Table of band gap and ionisation energy for films with (001) faces

For 6 films with (001) faces, the band gap and ionisation energy were computed with r2SCAN+D3(BJ) using GPAW, and the results are given in the table. Structural relaxation preceded the calculations and was carried out with PBE.

```
crystal,crystal structure,film,band gap (eV),ionisation energy (eV)
Hg(001),bcc,3.8 Å,2.27,5.6
Li2InCuP2(001),–,"7 Å, Li at the surface",0.97,3.5
Li2CO3(001),C2/c,11.5 Å,5.77,6.4
GaN(001),rock salt,12.8 Å,0.45,4.9
Na2InCuP2(001),–,"7 Å, Na at the surface",0.46,2.3
GeO2(001),Pbcn,9.7 Å,2.77,7.9
```

Of the crystals listed, Li2CO3(001) has the largest band gap, at 5.77 eV, and GaN(001) has the smallest, at 0.45 eV. Across the table, the ionisation energy is usually higher where the band gap is larger. The tendency does not hold for Li2InCuP2(001) and GaN(001): Li2InCuP2(001) has the larger band gap of the two, 0.97 eV against 0.45 eV, but its ionisation energy, 3.5 eV, is lower than that of GaN(001), 4.9 eV.